For 6 crystals with the Heusler structure that contain tin, the density, lattice parameter a and Fermi velocity were computed with Quantum ESPRESSO using WC. The values are collected in the table below.

| crystal | density (g/cm³) | a (Å) | mean Fermi velocity (×10⁵ m/s) |
|---|---|---|---|
| ZrRh2Sn | 10.24 | 6.461 | 2.918 |
| Ni2AgSn | 10.04 | 6.104 | 6.303 |
| MnNi2Sn | 9.03 | 5.981 | 4.587 |
| MgNi2Sn | 7.58 | 6.110 | 6.554 |
| ZrNi2Sn | 8.97 | 6.235 | 3.707 |
| ZrCo2Sn | 9.09 | 6.211 | 3.574 |

Broadly speaking, lattice parameter a and Fermi velocity move in opposite directions: the crystals whose lattice parameter a is larger mostly show a lower Fermi velocity. The tendency is not without exceptions. Thus MgNi2Sn has a larger lattice parameter a than MnNi2Sn (6.110 Å against 5.981 Å), yet its Fermi velocity is higher: 6.554 ×10⁵ m/s compared with 4.587 ×10⁵ m/s. The 3 crystals that contain zirconium have a mean lattice parameter a of 6.302 Å, compared with 6.065 Å for the rest.